**Films with (010) faces: density of states near the Fermi level, surface energy, net spin moment per atom and work function**

We calculated the density of states near the Fermi level, surface energy, net spin moment per atom and work function of 8 films with (010) faces with PBEsol, using VASP 6.6.1, and collected the results in the table below.

| crystal | crystal structure | film | DOS within 0.2 eV of the Fermi level (states/eV per atom) | surface energy (J/m²) | net moment per atom (μB) | work function (eV) |
|---|---|---|---|---|---|---|
| TaCrO4(010) | Cmmm | 9.8 Å | 0.173 | 0.694 | 0.500 | 5.362 |
| TiVO4(010) | Pc | 4.6 Å | 0.344 | 0.819 | 0.167 | 5.196 |
| Fe3Co(010) | Immm | 7.9 Å | 0.727 | 2.748 | 2.383 | 4.932 |
| AlCo2Ir(010) | Immm | 8.2 Å | 1.101 | 2.144 | 0.812 | 4.885 |
| CrSb2(010) | Pnnm | 13.5 Å | 0.769 | 1.060 | 0.932 | 4.596 |
| TiAl6Ni(010) | C2/m | 3.9 Å | 0.722 | 1.529 | 0.141 | 4.335 |
| Mn2AsP(010) | Pmc2_1 | 5.9 Å | 0.834 | 2.270 | 1.023 | 3.812 |
| Zr2Ti2CrN5(010) | Immm | 8.7 Å | 0.375 | 1.378 | 0.280 | 3.005 |

Ordering the crystals by rising surface energy puts them roughly in order of rising density of states near the Fermi level too. Fe3Co(010) and AlCo2Ir(010) are an exception. Fe3Co(010) has a higher surface energy than AlCo2Ir(010) (2.748 J/m² and 2.144 J/m²), but a lower density of states near the Fermi level (0.727 states/eV per atom and 1.101 states/eV per atom). Crystals that contain chromium (3 of them) average 0.439 states/eV per atom in density of states near the Fermi level, against 0.746 states/eV per atom for the remainder. By density of states near the Fermi level, AlCo2Ir(010) comes out on top with 1.101 states/eV per atom and TaCrO4(010) at the bottom with 0.173 states/eV per atom.